Values of shear modulus, Debye temperature and elastic constant C11 for crystals of four elements

Listed here are the shear modulus, Debye temperature and elastic constant C11 of 10 crystals of four elements. Each value was computed with MACE-MPA-0 in MACE 0.3.16.

```
crystal     structure  shear modulus (GPa)  elastic Debye temperature (K)  C11 (GPa)
TiAlFeCo        F-43m                  112                         598.51     315.22
YScIn2N4         R-3m                   76                         473.33     284.70
Mg2HfSnO6          R3                   75                         506.64     273.18
YScGa2O6           R3                   66                         522.47     277.66
Al2FeCo4W        R-3m                   62                         383.76     371.41
CoNiIrSi6        P3m1                   44                         370.32     229.09
Sc2AlGaSe6         R3                   27                         276.22      94.43
MgPbTeSe          R3m                   21                         198.05      69.12
GaIn2SbAs2      I-4m2                   21                         213.77      79.85
Hg4Te2SeS         R3m                   14                         145.91      62.24
```

TiAlFeCo has the highest Debye temperature in the table, 598.51 K. Hg4Te2SeS has the lowest Debye temperature, 145.91 K. A higher shear modulus goes with a higher Debye temperature in most cases here. Not every pair fits. For YScIn2N4 the shear modulus is 76 GPa, for YScGa2O6 it is 66 GPa, so YScIn2N4 has the higher shear modulus. Its Debye temperature, 473.33 K, is still lower than that of YScGa2O6, 522.47 K. The table can be split by whether the crystals contain selenium. The 3 that do have a mean Debye temperature of 206.73 K. The others have a mean of 438.40 K.

Calculations of this kind do not show whether all of these crystals can be made. Some exist only on paper.